The table below lists the density, formation energy and net spin moment per atom of 11 crystals that contain chromium, as calculated with rev-vdW-DF2 in VASP.

```
crystal,structure,density (g/cm³),formation energy (eV/atom),net moment per atom (μB)
Cr2TeSe,P4mm,6.4,-0.1114,0.163
CrAgP2Se6,C2,5.0,-0.2015,0.300
TaCrTe4,Pmn2_1,7.7,-0.2238,0.458
NbCrSe4,P2/m,6.0,-0.6408,0.401
HfCrTe2S2,P2/m,6.5,-0.7835,0.415
Cr4S3I4O,Pmm2,4.7,-0.8067,1.000
Cr2SI2O,Pmm2,4.9,-0.8891,1.000
CrCl3,R-3,3.0,-1.2752,0.750
Cr3InCl4O4,Fmm2,3.9,-1.6491,0.750
CrClO,Pmmn,3.6,-1.7210,1.000
VCrCl2O2,Pmm2,3.6,-1.8367,0.833
```

Averaged over the 5 crystals that contain oxygen, the net spin moment per atom is 0.917 μB. For the others, the average is 0.414 μB. A tendency is apparent: where the net spin moment per atom is larger, the formation energy is usually lower. This does not hold for Cr4S3I4O and Cr3InCl4O4. The net spin moment per atom is 1.000 μB for Cr4S3I4O and 0.750 μB for Cr3InCl4O4, whereas the formation energy is −0.8067 eV/atom for Cr4S3I4O and −1.6491 eV/atom for Cr3InCl4O4, so that the formation energy of Cr4S3I4O is higher. A further exception concerns Cr2SI2O and VCrCl2O2: Cr2SI2O has the larger net spin moment per atom (1.000 μB against 0.833 μB), yet its formation energy (−0.8891 eV/atom) is higher than that of VCrCl2O2 (−1.8367 eV/atom).